Distance to the site's neighbours and change in volume per atom for point defects in crystals that contain oxygen

The distance to the site's neighbours and change in volume per atom of 11 point defects in crystals that contain oxygen were calculated with PET-OMAD-S in UPET and are listed below.

| crystal | crystal structure | defect | mean distance to neighbours (Å) | change in volume (%) |
|---|---|---|---|---|
| SnO2 | rutile | 6.25% Ge | 2.455 | 8.3 |
| ZnO | zinc blende | 6.25% Cl | 2.388 | 3.9 |
| NaLiTa2O6 | R3 | Pb-doped, cell of 40 atoms | 2.543 | 2.7 |
| TaNO | P2_1/c | 6.25% P | 2.366 | 2.3 |
| AlAgO2 | Pna2_1 | Ge-doped, cell of 32 atoms | 1.769 | 1.2 |
| BaTiO3 | R3m | 11.1% Si | 1.992 | 0.7 |
| CdO | rock salt | 6.25% In | 2.234 | 0.2 |
| WO3 | P4/nmm | 25% Ti | 1.911 | 0.1 |
| AlGaO3 | R-3 | 12.5% Si | 1.843 | -1.2 |
| Bi2SeO2 | I4/mmm | 25% Ga | 1.904 | -2.7 |
| Ag5Pb2O6 | P-31m | Ga-doped, cell of 26 atoms | 2.029 | -5.3 |

Change in volume per atom and distance to the site's neighbours mostly rise together: a larger change in volume per atom usually means a larger distance to the site's neighbours. Counterexample: Ge-doped AlAgO2 and Ga-doped Ag5Pb2O6. Change in volume per atom: 1.2 % and -5.3 %. Distance to the site's neighbours: 1.769 Å and 2.029 Å. So Ge-doped AlAgO2 has the larger change in volume per atom and yet the smaller distance to the site's neighbours. Of all entries, SnO2 with 6.25% Ge has the largest change in volume per atom and Ga-doped Ag5Pb2O6 the smallest: 8.3 % and -5.3 %.